The following table gives the formation energy, refractive index and static permittivity for 8 crystals of three elements. Every entry is the result of a PBEsol calculation performed with the unnamed code.

| crystal | structure | formation energy (eV/atom) | long-wavelength refractive index | static relative permittivity |
|---|---|---|---|---|
| AlCuS2 | I-42d | -0.8439 | 2.628 | 8.81 |
| AlGa4P5 | R3m | -0.4427 | 3.185 | 12.20 |
| MgZn2Te3 | Imm2 | -0.5292 | 2.778 | 10.21 |
| RbBrO3 | R3m | -0.7469 | 1.721 | 6.62 |
| GaI3O9 | P6_3 | -0.7317 | 2.135 | 10.14 |
| Ba4Cl3F5 | Pm | -3.3678 | 1.673 | 11.11 |
| LiInS2 | Pna2_1 | -0.9571 | 2.256 | 8.01 |
| Al4GaP5 | I-4 | -0.5434 | 2.955 | 10.92 |

Of the crystals in the table, AlGa4P5 has the highest formation energy, -0.4427 eV/atom, and Ba4Cl3F5 the lowest, -3.3678 eV/atom. Looking down the table, I see that the crystals with a higher formation energy mostly show a higher refractive index too. Consider RbBrO3 and LiInS2. The formation energy is -0.7469 eV/atom for RbBrO3 and -0.9571 eV/atom for LiInS2, so RbBrO3 has the higher formation energy. Its refractive index, however, is lower: 1.721, as against 2.256. I find another exception in GaI3O9 and AlCuS2. With a formation energy of -0.7317 eV/atom, GaI3O9 exceeds AlCuS2 (-0.8439 eV/atom), but the refractive index of GaI3O9, 2.135, is lower than the 2.628 found for AlCuS2.